# Calculated Poisson's ratio and band gap for crystals that contain sulfur

The table lists the Poisson's ratio and band gap of 10 crystals that contain sulfur. All values were calculated with PBEsol in the unnamed plane-wave code.

| crystal | Poisson's ratio | band gap (eV) |
|---|---|---|
| ZnCd2Hg2S5 (Cm) | 0.36 | 0.4 |
| KCrS2 (R-3m) | 0.25 | 0.9 |
| BeCu3S4 (P-43m) | 0.35 | 0.0 |
| BaNa2SiS4 (I-42m) | 0.37 | 2.8 |
| WS3 (P4/ncc) | 0.22 | 0.9 |
| HfSF2 (P4/mmm) | 0.30 | 1.5 |
| Sn3PbSe2S2 (P4/mmm) | 0.28 | 0.0 |
| Ga2Cu2Se3S (C2) | 0.31 | 0.3 |
| Cd4Te2SeS (P2/m) | 0.32 | 0.0 |
| K4Se5S (Cm) | 0.25 | 0.7 |

Of the crystals listed, 4 contain selenium. On average their band gap is 0.2 eV. The other crystals average 1.1 eV. Knowing the band gap of a crystal here does not help predict its Poisson's ratio.